Unnamed-code calculations with PBE+D3(BJ) gave the volume per atom and band gap of the 11 crystals that contain oxygen set out in the table.

| crystal | structure | volume per atom (Å³) | band gap (eV) |
|---|---|---|---|
| AgBiO2 | R-3m | 18.46 | 0.9 |
| HfO2 | P2_1/c | 11.63 | 4.0 |
| Co5BiO12 | C2/m | 10.76 | 0.0 |
| AlAgO2 | P4/mmm | 12.21 | 0.0 |
| Ba2NbAlO6 | Fm-3m | 12.68 | 3.1 |
| ZnCu3O4 | I4mm | 11.81 | 0.0 |
| PtSO | P4/nmm | 12.59 | 0.0 |
| HfO2 | Pca2_1 | 11.22 | 4.4 |
| CdSnO2 | Pm | 17.24 | 0.4 |
| ZnCu2SnO4 | P4mm | 14.10 | 0.0 |
| VAuO2 | R-3m | 13.38 | 0.0 |

In this table there is no clear relation between volume per atom and band gap. The largest volume per atom in the table belongs to AgBiO2 (18.46 Å³), and the smallest to Co5BiO12 (10.76 Å³).

As is usual with PBE+D3(BJ), the band gaps here are likely smaller than measured ones.